I ran r2SCAN calculations in the unnamed code for 12 crystals of space group P3m1 that contain oxygen, and the table collects their mean nearest-neighbour distance, band gap and elastic constant C11.

```
crystal      mean nearest-neighbour distance (Å)  band gap (eV)  C11 (GPa)
Zn5CdS3O3                                   2.08           0.32     137.99
MgCd3O4                                     2.11           0.55     131.60
MgCdO2                                      2.02           1.28     143.85
Mg2ZnCdO4                                   1.99           1.47     171.10
MgZn3O4                                     1.97           1.68     209.09
SrCeO3                                      2.29           2.22     188.24
Rb2KTa2NbO9                                 2.09           2.80     249.15
Rb2KTa3O9                                   2.12           2.83     273.13
Rb2KTaNb2O9                                 2.08           2.85     229.93
Rb2KNb3O9                                   2.07           2.94     213.16
LaScO3                                      2.19           3.97     190.90
MgBe3O4                                     1.65           5.59     320.57
```

Sorting by band gap puts the crystals roughly, but not exactly, in order of rising elastic constant C11. One case against the trend: for LaScO3 the band gap is 3.97 eV and the elastic constant C11 is 190.90 GPa, for Rb2KTa2NbO9 the band gap is 2.80 eV and the elastic constant C11 is 249.15 GPa. The larger band gap here comes with the lower elastic constant C11.

Mean elastic constant C11: 146.13 GPa for the 4 crystals that contain cadmium, 234.27 GPa for all others. Elastic constant C11 ranges from 131.60 GPa for MgCd3O4 up to 320.57 GPa for MgBe3O4.